## Crystals that contain tin and their density of states near the Fermi level, formation energy, density and volume per atom

We consider here 11 crystals that contain tin, whose density of states near the Fermi level, formation energy, density and volume per atom were computed with r2SCAN in GPAW and are listed in the table that follows.

| crystal | DOS within 0.2 eV of the Fermi level (states/eV per atom) | formation energy (eV/atom) | density (g/cm³) | volume per atom (Å³) |
|---|---|---|---|---|
| CuSn (R-3m) | 0.35 | 0.209 | 8.12 | 18.624 |
| Si2Sn (P-3m1) | 0.21 | 0.205 | 3.97 | 24.377 |
| SiGeSn2 (R3m) | 0.14 | 0.193 | 5.00 | 28.050 |
| Ge4SnPb (P3m1) | 0.09 | 0.126 | 6.16 | 27.676 |
| AgSn2Pb2 (Ccc2) | 0.49 | 0.100 | 9.19 | 27.445 |
| CuAg2Sn (Pmn2_1) | 0.26 | 0.081 | 9.53 | 17.338 |
| In3CuAg2Sn2 (Pm) | 0.40 | 0.074 | 8.06 | 22.174 |
| SiGe5Sn2 (P3m1) | 0.07 | 0.074 | 5.15 | 25.315 |
| AgAu2Sn (P-6m2) | 0.47 | 0.004 | 11.77 | 21.887 |
| CoAuSn2 (P-3m1) | 0.52 | -0.043 | 10.60 | 19.329 |
| PtSn2 (fluorite) | 0.32 | -0.435 | 10.53 | 22.725 |

On the whole, crystals with a higher density of states near the Fermi level also have a higher density, though the tendency is not without exceptions. Compare In3CuAg2Sn2 with CuAg2Sn. With 0.40 states/eV per atom against 0.26 states/eV per atom, In3CuAg2Sn2 has a higher density of states near the Fermi level, yet its density of 8.06 g/cm³ is lower than the 9.53 g/cm³ of CuAg2Sn. A similar departure is seen for Si2Sn relative to Ge4SnPb: with a density of states near the Fermi level of 0.21 states/eV per atom against 0.09 states/eV per atom, Si2Sn has the higher value, and yet its density is lower, 3.97 g/cm³ compared with 6.16 g/cm³ for Ge4SnPb.